## Crystals of the Cu3Au type: maximum atomic spin moment and mean nearest-neighbour distance

We calculate the maximum atomic spin moment and mean nearest-neighbour distance of 10 crystals of the Cu3Au type. We use TPSS and run the calculations in VASP. The table below shows the results.

| crystal | max. spin moment of an atom (μB) | mean nearest-neighbour distance (Å) |
|---|---|---|
| TiAg3 | 1.34 | 2.9106 |
| VAu3 | 2.50 | 2.8888 |
| MnPt3 | 3.81 | 2.7597 |
| FePd3 | 3.30 | 2.7260 |
| MnZn3 | 2.88 | 2.6514 |
| TiCu3 | 0.68 | 2.6464 |
| Ni3Pt | 0.74 | 2.5604 |
| MnNi3 | 3.21 | 2.4942 |
| FeCo3 | 2.59 | 2.4827 |
| FeNi3 | 2.89 | 2.4772 |

The maximum atomic spin moment of MnPt3 is 3.81 μB. This is the largest value here. The smallest value belongs to TiCu3, at 0.68 μB. We find no clear link between the maximum atomic spin moment and the mean nearest-neighbour distance in these crystals.